**Calculated substitution energy and density of states near the Fermi level of point defects in crystals that contain niobium**

The table below lists the substitution energy and density of states near the Fermi level of 11 point defects in crystals that contain niobium. All values were calculated with LDA in the unnamed plane-wave code.

| crystal | crystal structure | defect | substitution energy (eV) | DOS within 0.4 eV of the Fermi level (states/eV per atom) |
|---|---|---|---|---|
| Zr2NbMoN4 | Pmm2 | Ta-doped, cell of 32 atoms | 0.18 | 0.384 |
| NbPbS2 | P6_3/mmc | Te-doped, cell of 32 atoms | 1.71 | 0.311 |
| Hf3TaNb2N6 | P3m1 | Ti-doped, cell of 48 atoms | -0.02 | 0.302 |
| Nb2VWO8 | P2/m | F-doped, cell of 24 atoms | 0.45 | 0.508 |
| Nb2CN | P-6m2 | B-doped, cell of 48 atoms | 1.38 | 0.508 |
| Nb3Sb | P4_2/mmc | V-doped, −2.4% biaxial strain in the (001) plane, cell of 32 atoms | 0.16 | 0.570 |
| Nb3In | Pm-3n | Hg-doped, cell of 32 atoms | 0.23 | 1.271 |
| Ta2Nb4C3 | Cm | Sn-doped, cell of 27 atoms | 2.67 | 0.415 |
| TaNb2C3 | Immm | Pb-doped, +2% biaxial strain in the (001) plane, cell of 30 atoms | 7.38 | 0.309 |
| TaNbC2 | P-6m2 | Sb-doped, cell of 36 atoms | 3.57 | 0.574 |
| NbSiC2 | P6_3mc | P-doped, cell of 32 atoms | 0.17 | 0.401 |

Hg-doped Nb3In has the highest density of states near the Fermi level in the table (1.271 states/eV per atom), and Ti-doped Hf3TaNb2N6 the lowest (0.302 states/eV per atom). In this table there is no clear relation between the substitution energy and the density of states near the Fermi level. For the defects, two points apply: they are neutral, and their energies are for atoms exchanged with the pure elements.